# Computed volume per atom, elastic constant C33 and Debye temperature across crystals of three elements

I run PET-OMAD-S calculations in UPET 0.3.1 for 20 crystals of three elements, and the table shows the resulting volume per atom, elastic constant C33 and Debye temperature.

\begin{tabular}{lrrr}
\hline
crystal & volume per atom (Å³) & C33 (GPa) & elastic Debye temperature (K) \\
\hline
TlBiTe2 (R-3m) & 33.572 & 38.9 & 149.72 \\
MgCd2Te3 (I-4m2) & 33.942 & 47.2 & 157.06 \\
In3Sb2As (I-4m2) & 32.398 & 62.3 & 203.76 \\
GaIn2Te3 (P-3m1) & 27.499 & 68.8 & 182.36 \\
AgInTe2 (R-3m) & 26.113 & 69.8 & 184.15 \\
Y2CdS4 (I-42d) & 23.514 & 96.9 & 283.70 \\
Al4Sb3As (P3m1) & 27.500 & 113.5 & 291.51 \\
Al3In2As5 (R3m) & 24.946 & 118.6 & 289.76 \\
In2CS (P3m1) & 20.638 & 130.8 & 293.57 \\
CaPdTe (I4\_1md) & 24.538 & 145.6 & 193.04 \\
LaOs2Si2 (I4/mmm) & 17.570 & 182.6 & 337.82 \\
YRu2Ge2 (I4/mmm) & 17.282 & 191.4 & 334.05 \\
LuCu2Si2 (I4/mmm) & 14.823 & 197.2 & 365.49 \\
WMoS6 (P4/mmm) & 24.925 & 213.2 & 336.44 \\
Ta2Al5Cu (P4/mmm) & 15.342 & 227.6 & 428.94 \\
TaNbAl10 (R-3) & 15.901 & 237.5 & 542.14 \\
Nb2AsC (P6\_3/mmc) & 14.063 & 346.0 & 523.21 \\
ZnSiN2 (R-3m) & 8.510 & 523.8 & 735.86 \\
Zr2HfN3 (I4/mmm) & 11.638 & 542.0 & 566.26 \\
TaNbN2 (P4/mmm) & 10.480 & 712.2 & 546.83 \\
\hline
\end{tabular}

Crystals with a higher Debye temperature mostly have a higher elastic constant C33 as well, though not without exception. Compare Al4Sb3As with CaPdTe. The Debye temperature is 291.51 K for Al4Sb3As and 193.04 K for CaPdTe. The elastic constant C33 is 113.5 GPa and 145.6 GPa. So Al4Sb3As has the higher Debye temperature and yet the lower elastic constant C33. TaNbN2 has the highest elastic constant C33 in the table, 712.2 GPa, and TlBiTe2 the lowest, 38.9 GPa.